# Table of band gap, density, shear modulus and longitudinal speed of sound for crystals that contain phosphorus

Each row of the table is one of 15 crystals that contain phosphorus. The columns hold band gap, density, shear modulus and longitudinal speed of sound. These were obtained from calculations with optB88-vdW in CP2K 2026.2.

\begin{tabular}{lrrrr}
\hline
crystal & band gap (eV) & density (g/cm³) & shear modulus (GPa) & longitudinal speed of sound (km/s) \\
\hline
TaP (WC type) & 0.0 & 10.97 & 124.44 & 5.76 \\
PtP2 (Pa-3) & 1.0 & 8.81 & 118.55 & 6.08 \\
TaP (I4\_1md) & 0.0 & 11.01 & 116.52 & 5.69 \\
NbP (I4\_1md) & 0.0 & 6.35 & 104.41 & 7.13 \\
PdP2 (Pa-3) & 0.0 & 5.72 & 88.46 & 6.64 \\
GaBP2 (P-4m2) & 0.5 & 3.68 & 82.32 & 7.70 \\
Ag2AsPN4 (I-4) & 1.0 & 6.36 & 56.79 & 5.88 \\
GaP (zinc blende) & 1.3 & 3.97 & 50.04 & 6.00 \\
GaAlP2 (P-4m2) & 1.6 & 3.15 & 49.87 & 6.82 \\
ZnGeP2 (I-42d) & 1.0 & 3.99 & 42.41 & 5.68 \\
AlGaSbP (Pmm2) & 0.2 & 4.09 & 37.28 & 5.17 \\
Al3GaSb3P (R3m) & 0.3 & 4.11 & 33.03 & 4.88 \\
AlGa3Sb3P (R3m) & 0.0 & 4.72 & 31.40 & 4.41 \\
La4PTe3 (Pm-3m) & 0.0 & 6.11 & 28.10 & 4.04 \\
AlIn2Sb2P (I-4m2) & 0.0 & 4.73 & 24.53 & 4.09 \\
\hline
\end{tabular}

Crystals with a higher shear modulus mostly have a higher longitudinal speed of sound as well. Compare TaP (I4_1md) with GaAlP2. The shear modulus is 116.52 GPa for TaP (I4_1md) and 49.87 GPa for GaAlP2, so it is higher for TaP (I4_1md). The longitudinal speed of sound is 5.69 km/s for TaP (I4_1md) and 6.82 km/s for GaAlP2, which is lower for TaP (I4_1md). Another exception is TaP (WC type) compared with GaBP2. TaP (WC type) has the higher shear modulus, at 124.44 GPa against 82.32 GPa. Its longitudinal speed of sound is nonetheless lower, at 5.76 km/s against 7.70 km/s. The highest shear modulus in the table is that of TaP (WC type), 124.44 GPa. The lowest is that of AlIn2Sb2P, 24.53 GPa.